The following 11 crystals of four elements were calculated with PBEsol in Quantum ESPRESSO, and the table reports their band gap and formation energy. Of the quantities listed, the mean atomic mass is the one determined by the formula and not by the calculations.

```
crystal             band gap (eV)  formation energy (eV/atom)  mean atomic mass (u)
CaZn2CdO4 (Pm)               0.91                     -1.6966                 43.41
NaZnHI2 (Pmmm)               0.41                     -0.5912                 68.64
TaVMoO8 (Cm)                 1.07                     -2.3705                 41.44
AlGa3As2N2 (P-4m2)           0.00                     -0.3994                 51.75
CaMg2BiAs (P3m1)             0.54                     -0.7230                 74.52
ZrHfCN (Pm)                  0.00                     -1.5228                 73.93
AgAu2PSe4 (I-42m)            0.00                      0.0466                106.08
Pb4TeSe2S (C2/m)             0.30                     -0.4872                143.30
AlGaFe4O8 (F-43m)            0.00                     -1.6408                 32.01
KYZr2O6 (P4/mmm)             2.69                     -3.1522                 40.64
KVCuN2 (P-4m2)               0.00                     -0.3621                 36.32
```

For the 4 entries that contain oxygen, the band gap averages 1.17 eV. The corresponding mean for the other entries is 0.18 eV. There is a general tendency for the band gap to decrease as the formation energy increases, with some departures from it. A case that does not fit is the comparison of NaZnHI2 (formation energy -0.5912 eV/atom, band gap 0.41 eV) with AlGaFe4O8 (formation energy -1.6408 eV/atom, band gap 0.00 eV), where the higher formation energy is accompanied by a larger band gap.